For 10 crystals of space group C2/m that contain nitrogen, the table gives the mean nearest-neighbour distance, bulk modulus and maximum zone-centre phonon frequency without LO shift as calculated with PET-OMat-S. The calculations were run in UPET. The mean atomic mass in the table is not a result of the calculations. It follows directly from the chemical formula.

| crystal | mean nearest-neighbour distance (Å) | bulk modulus (GPa) | mean atomic mass (u) | max. phonon at Γ, no LO shift (cm⁻¹) |
|---|---|---|---|---|
| Zr4Hf3N7 | 2.2629 | 243 | 71.3 | 507 |
| Y6ScInN8 | 2.3911 | 157 | 50.3 | 557 |
| Y6ScGaN8 | 2.3587 | 157 | 47.5 | 569 |
| Y6ScAlN8 | 2.3573 | 162 | 44.8 | 589 |
| Sc4GaN5 | 2.2210 | 192 | 32.0 | 603 |
| YSc6GaN8 | 2.2006 | 185 | 33.8 | 624 |
| Nb6C5N | 2.2097 | 278 | 52.6 | 633 |
| Ti7C2N5 | 2.1179 | 258 | 30.7 | 651 |
| Na2TaNbN4 | 2.2198 | 129 | 47.0 | 665 |
| Nb3CN2 | 2.2004 | 281 | 53.1 | 688 |

In this table, a higher bulk modulus mostly goes along with a smaller mean nearest-neighbour distance. One exception is Y6ScAlN8 compared with Na2TaNbN4: its bulk modulus is higher, 162 GPa against 129 GPa, but its mean nearest-neighbour distance of 2.3573 Å is larger than the 2.2198 Å of Na2TaNbN4. Taken together, the 3 crystals in the table that contain carbon have a mean bulk modulus of 272 GPa. For the other crystals, the mean is 175 GPa. At 281 GPa, the bulk modulus of Nb3CN2 is the highest in this set, while Na2TaNbN4 has the lowest bulk modulus, 129 GPa.